For 11 films with (111) faces, the table lists ionisation energy and band gap. These are calculated values, obtained with PBE in VASP.

```
crystal        crystal structure              film  ionisation energy (eV)  band gap (eV)
TeS3(111)                  Im-3m             9.6 Å                    5.56          0.229
CeO2(111)               fluorite             6.3 Å                    6.24          1.771
Rb2TeCl6(111)              Fm-3m            12.2 Å                    6.23          2.718
SrH2(111)               fluorite            10.2 Å                    4.16          1.663
Ge(111)                  diamond   6.7 Å, H-capped                    4.65          0.569
Tl2SnCl6(111)              Fm-3m            11.9 Å                    7.36          2.635
Si(111)                  diamond  18.9 Å, H-capped                    4.73          0.857
SrF2(111)               fluorite            16.9 Å                    7.67          6.322
Rb2TiCl6(111)              Fm-3m             5.9 Å                    6.77          2.303
K2PtCl6(111)               Fm-3m             5.8 Å                    6.71          2.130
BaF2(111)               fluorite            14.4 Å                    7.21          6.081
```

The ionisation energy is highest for SrF2(111), at 7.67 eV, and lowest for SrH2(111), at 4.16 eV. In most cases a larger band gap goes with a higher ionisation energy, although there are exceptions.

The trend breaks down for SrH2(111) and TeS3(111). Although SrH2(111) has the larger band gap of the two (1.663 eV and 0.229 eV), its ionisation energy is lower than that of TeS3(111) (4.16 eV and 5.56 eV). If you take the 4 crystals that contain chlorine, their mean ionisation energy comes to 6.77 eV, against 5.75 eV for the remainder.